Crystals of space group P2_1/m: phonon-limited resistivity at 300 K, electron mean free path at 300 K, Drude plasma energy and density

For 6 crystals of space group P2_1/m, phonon-limited resistivity at 300 K, electron mean free path at 300 K, Drude plasma energy and density were computed with PBEsol, using the unnamed code, and are collected below.

```
crystal  resistivity from phonons at 300 K (μΩ cm)  electron mean free path at 300 K (nm)  Drude plasma energy (eV)  density (g/cm³)
Al2Cu                                          6.3                                  15.16                     7.700              4.6
Al2Ni                                         20.4                                   7.03                     4.788              4.7
TiMo                                          25.2                                   3.40                     5.316              7.7
NbMo                                           5.2                                  13.58                     7.997              9.6
AuSn                                          12.0                                   7.92                     8.210             12.2
WMo                                            5.3                                  14.73                     8.096             15.0
```

On the whole, electron mean free path at 300 K and phonon-limited resistivity at 300 K move in opposite directions. Where the electron mean free path at 300 K is longer, the phonon-limited resistivity at 300 K is mostly lower. An exception is Al2Cu against NbMo. Its electron mean free path at 300 K is longer (15.16 nm against 13.58 nm), yet its phonon-limited resistivity at 300 K is higher (6.3 μΩ cm against 5.2 μΩ cm). Of all entries, TiMo comes out with the highest phonon-limited resistivity at 300 K (25.2 μΩ cm) and NbMo with the lowest phonon-limited resistivity at 300 K (5.2 μΩ cm).